### Point defects in crystals that contain carbon: calculated outward shift of the neighbours, gap between filled and empty levels and maximum shift of a host atom

The table below lists the outward shift of the neighbours, gap between filled and empty levels and maximum shift of a host atom of 10 point defects in crystals that contain carbon. I calculated all values with PBEsol in GPAW 26.7.0.

| crystal | crystal structure | defect | mean outward shift of neighbours (Å) | gap between filled and empty levels (eV) | max. shift of a host atom (Å) |
|---|---|---|---|---|---|
| TiSi4C5 | R3m | C vacancy (site 5 of 5), cell of 39 atoms | 0.1 | 0.000 | 0.067 |
| Si5GeSnC5 | Cm | Ge-on-Si antisite (next to 3 C and 1 Ge), cell of 36 atoms | 0.1 | 0.019 | 0.079 |
| SiSnC2 | P3m1 | C vacancy (next to 1 Si and 3 Sn), cell of 35 atoms | -0.1 | 0.000 | 0.160 |
| B4C | R-3m | B vacancy (next to 5 B and 1 C), cell of 29 atoms | 0.1 | 0.000 | 0.177 |
| Si2SnC3 | P3m1 | Si-on-Sn antisite, cell of 54 atoms | -0.2 | 0.769 | 0.205 |
| Ga4C3 | R-3m | C vacancy (4-fold site), cell of 27 atoms | -0.1 | 0.062 | 0.223 |
| Si5C3 | P-43m | C-on-Si antisite (next to 4 Si), cell of 32 atoms | -0.3 | 0.000 | 0.256 |
| Si4SnC5 | I-4m2 | Si-on-C antisite (site 2 of 3), cell of 50 atoms | 0.3 | 0.853 | 0.268 |
| Si5GeC6 | P3m1 | C-on-Ge antisite, cell of 48 atoms | -0.3 | 1.330 | 0.310 |
| SiC | R3m | Si vacancy (site 4 of 5), cell of 39 atoms | 0.3 | 0.450 | 0.316 |

Crystals with a larger gap between filled and empty levels mostly have a larger maximum shift of a host atom as well. The tendency does not hold for the Ge-on-Si antisite in Si5GeSnC5 and the C-on-Si antisite in Si5C3. The gap between filled and empty levels of the Ge-on-Si antisite in Si5GeSnC5 is 0.019 eV and that of the C-on-Si antisite in Si5C3 is 0.000 eV, but the maximum shift of a host atom of the Ge-on-Si antisite in Si5GeSnC5, 0.079 Å, is smaller than the 0.256 Å of the C-on-Si antisite in Si5C3.